# Table of band gap and mean nearest-neighbour distance for crystals of space group Fm-3m that contain hydrogen

Calculated band gap and mean nearest-neighbour distance for 16 crystals of space group Fm-3m that contain hydrogen. Method: PBE. Code: GPAW.

```
crystal	band gap (eV)	mean nearest-neighbour distance (Å)
LaH3	0.00	2.41
Ba2NaLiH6	2.14	2.17
NaSr2LiH6	1.78	2.08
Na2ZnHgH6	0.00	2.02
Ba2OsH6	1.96	1.99
Sr2OsH6	2.42	1.95
NaZn2CuH6	0.00	1.95
K2PtH6	3.99	1.93
Ca2OsH6	2.69	1.91
Sr2FeH6	1.27	1.85
Mg2OsH6	3.34	1.84
Sr2CoH6	0.00	1.84
FeSn2H6	0.00	1.83
Ca2FeH6	1.43	1.80
Mg2FeH6	1.87	1.72
FeCu2H6	0.00	1.71
```

- Mg2FeH6 1.87 eV, Ca2FeH6 1.43 eV, Sr2FeH6 1.27 eV. Going down the group, band gap decreases each time.
- In this table, mean nearest-neighbour distance does not track band gap in any visible way.
- The 4 crystals that contain osmium average 2.60 eV in band gap. The others average 1.04 eV.